Calculations with PBE in SIESTA supply the formation energy, minimum direct gap and volume per atom of 13 crystals of four elements, which the following table sets side by side. The mean atomic mass does not come from the calculations. It follows directly from the chemical formula.

```
crystal     structure  formation energy (eV/atom)  minimum direct gap (eV)  volume per atom (Å³)  mean atomic mass (u)
SrLaAlO4         I4mm                       -3.21                    3.334                  13.0                  45.4
SrZr2PbO6      P4/mmm                       -2.95                    3.017                  14.6                  57.3
LiLaW2O8          I-4                       -2.65                    4.023                  13.7                  53.5
Sr2ScBiO6        Imm2                       -2.42                    1.410                  14.7                  52.5
La2SnPbO6         R-3                       -2.38                    3.017                  16.9                  70.0
KLaSn2O6        I-42m                       -2.15                    1.073                  13.9                  51.1
SrCaTeS           R3m                       -2.00                    2.484                  30.3                  71.8
AlInCdO4          R3m                       -1.97                    1.031                  12.9                  45.5
ZrGe2SnO6       Fm-3m                       -1.52                    1.480                  13.9                  45.1
Hg3PIO4         P2_13                       -1.20                    1.887                  17.0                  91.5
Na2SnPbI6        P4/m                       -0.98                    1.109                  45.6                 113.3
Zn3HgSeS3        P3m1                       -0.64                    0.151                  22.9                  71.5
Al3GaSb3As         Cm                       -0.23                    0.334                  28.8                  73.9
```

Where the volume per atom is larger, the mean atomic mass tends to be higher too. The trend does not hold for SrCaTeS and Hg3PIO4. The volume per atom of SrCaTeS (30.3 Å³) exceeds that of Hg3PIO4 (17.0 Å³), while the mean atomic mass of SrCaTeS (71.8 u) is lower than the 91.5 u of Hg3PIO4. ZrGe2SnO6 and AlInCdO4 break the pattern too. ZrGe2SnO6 has the larger volume per atom, 13.9 Å³ against 12.9 Å³, yet its mean atomic mass of 45.1 u is lower than the 45.5 u of AlInCdO4. The volume per atom ranges from 12.9 Å³ for AlInCdO4 up to 45.6 Å³ for Na2SnPbI6.